Here we collect 13 crystals of space group I4mm. For each, the maximum zone-centre phonon frequency without LO shift and shear modulus were calculated with PBEsol, using VASP 6.6.1.

\begin{tabular}{lrr}
\hline
crystal & max. phonon at Γ, no LO shift (cm⁻¹) & shear modulus (GPa) \\
\hline
Ti2NbCN2 & 669 & 199.65 \\
Hf2NbCN2 & 610 & 180.03 \\
Zr2NbCN2 & 605 & 171.28 \\
LuScInN3 & 574 & 125.85 \\
AlWMo & 344 & 98.70 \\
TiAlRu & 387 & 79.68 \\
TiAlCu & 305 & 67.92 \\
YNbPd & 201 & 36.10 \\
HfGeN2O & 865 & 33.74 \\
SrMg2InGe & 255 & 31.62 \\
SrMg2InSn & 237 & 27.76 \\
Cd2SnSe2S & 216 & 25.94 \\
SrMg2ZnIn & 234 & 12.91 \\
\hline
\end{tabular}

There is a general tendency for the shear modulus to be higher in crystals whose maximum zone-centre phonon frequency without LO shift is higher. Compare HfGeN2O with LuScInN3. Although the maximum zone-centre phonon frequency without LO shift of HfGeN2O (865 cm⁻¹) is higher than that of LuScInN3 (574 cm⁻¹), the shear modulus of HfGeN2O (33.74 GPa) is lower than that of LuScInN3 (125.85 GPa). The series Ti2NbCN2 669 cm⁻¹, Zr2NbCN2 605 cm⁻¹, Hf2NbCN2 610 cm⁻¹ changes only one element, taken from successive rows of one group. The maximum zone-centre phonon frequency without LO shift goes up at some steps and down at others. For the 5 crystals that contain nitrogen, the mean maximum zone-centre phonon frequency without LO shift comes to 665 cm⁻¹. The remaining crystals average 272 cm⁻¹. Among these crystals, HfGeN2O has the highest maximum zone-centre phonon frequency without LO shift, at 865 cm⁻¹, and YNbPd the lowest maximum zone-centre phonon frequency without LO shift, at 201 cm⁻¹.